Each of the 9 silver-doped crystals in the table was calculated with MACE-MPA-0 in MACE, and the table gives the resulting distance to the site's neighbours and change in volume per atom.

\begin{tabular}{lrrrr}
\hline
crystal & crystal structure & defect & mean distance to neighbours (Å) & change in volume (\%) \\
\hline
TiSiO4 & P321 & Ag-doped, cell of 36 atoms & 2.068 & 7.98 \\
ZnMoO4 & P2/c & Ag-doped, cell of 24 atoms & 2.262 & 3.26 \\
Mg2InCuS4 & I-42m & Ag-doped, cell of 32 atoms & 2.552 & 1.83 \\
ZnS & wurtzite & Ag-doped, cell of 36 atoms & 2.509 & 1.57 \\
Mg2PN3 & Cmc2\_1 & Ag-doped, cell of 48 atoms & 2.299 & 1.13 \\
MgZnO2 & P3m1 & Ag-doped, +3\% biaxial strain in the (0001) plane, cell of 36 atoms & 2.282 & 1.01 \\
ZnSnSb2 & I-42d & Ag-doped, cell of 32 atoms & 2.703 & 0.52 \\
AuPt3 & Cmmm & Ag-doped, cell of 32 atoms & 2.828 & -0.21 \\
Mg2Al5 & I4/mmm & Ag-doped, cell of 35 atoms & 2.953 & -0.88 \\
\hline
\end{tabular}

On the whole, distance to the site's neighbours and change in volume per atom move in opposite directions here: where the distance to the site's neighbours is larger, the change in volume per atom is mostly smaller. The tendency does not hold for Ag-doped Mg2InCuS4 and Ag-doped MgZnO2. Although the distance to the site's neighbours of Ag-doped Mg2InCuS4 is larger (2.552 Å compared with 2.282 Å), its change in volume per atom of 1.83 % is larger than the 1.01 % of Ag-doped MgZnO2. The distance to the site's neighbours ranges from 2.068 Å for Ag-doped TiSiO4 to 2.953 Å for Ag-doped Mg2Al5.